Work function, density of states near the Fermi level and mean nearest-neighbour distance of films with (101) faces that contain sulfur

Calculations with PBEsol in the unnamed plane-wave code gave the work function, density of states near the Fermi level and mean nearest-neighbour distance of 6 films with (101) faces that contain sulfur. The table below shows the results.

```
crystal	crystal structure	film	work function (eV)	DOS within 0.2 eV of the Fermi level (states/eV per atom)	mean nearest-neighbour distance (Å)
TlNi2TeS(101)	–	7 Å, Te at the surface	4.36	1.015	2.37
TlNi2SeS(101)	–	7 Å, Se at the surface	4.42	0.990	2.34
V5S4(101)	I4/m	8.8 Å	3.80	0.739	2.29
TlNi2S2(101)	I4/mmm	7.1 Å	4.84	0.956	2.29
TlNi2SO(101)	–	7 Å, O at the surface	4.66	0.951	2.12
Cu2PS4(101)	I-42m	13.8 Å	5.69	0.869	2.10
```

The table shows a tendency. The larger the mean nearest-neighbour distance, the higher the density of states near the Fermi level, in most cases. V5S4(101) and TlNi2SO(101) are an exception. V5S4(101) has the larger mean nearest-neighbour distance (2.29 Å against 2.12 Å). Yet its density of states near the Fermi level is lower, at 0.739 states/eV per atom against 0.951 states/eV per atom. Of the crystals in the table, TlNi2TeS(101) has the highest density of states near the Fermi level, at 1.015 states/eV per atom. V5S4(101) has the lowest, at 0.739 states/eV per atom.